Using CP2K with LDA, volume per atom and density of states near the Fermi level were calculated for 8 crystals that contain indium. The table gives the results. Unlike the other columns, the mean atomic mass needs no calculation, only the formula. Whether each crystal can actually be made is not settled by these calculations. Some are only on paper.

| crystal | structure | volume per atom (Å³) | DOS within 0.2 eV of the Fermi level (states/eV per atom) | mean atomic mass (u) |
|---|---|---|---|---|
| In2B2AsN3 | P-6m2 | 12.85 | 0.3 | 46.03 |
| In2NiCu4Ag | Pm | 13.79 | 0.4 | 81.30 |
| Ga2InSbN2 | P3m1 | 17.43 | 0.2 | 67.34 |
| Sc3InB | Pm-3m | 19.22 | 1.0 | 52.10 |
| In3As2N | P3m1 | 23.15 | 0.1 | 84.72 |
| Ga2InBiP2 | P3m1 | 24.81 | 0.1 | 87.53 |
| LaIn | CsCl type | 29.00 | 0.6 | 126.86 |
| InBiSb2Te6 | R3m | 31.31 | 0.1 | 133.29 |

Sorting by mean atomic mass puts the crystals roughly, but not strictly, in order of rising volume per atom. Compare In2NiCu4Ag with Sc3InB. The mean atomic mass of In2NiCu4Ag is 81.30 u, that of Sc3InB 52.10 u, and yet the volume per atom of In2NiCu4Ag (13.79 Å³) is smaller than that of Sc3InB (19.22 Å³).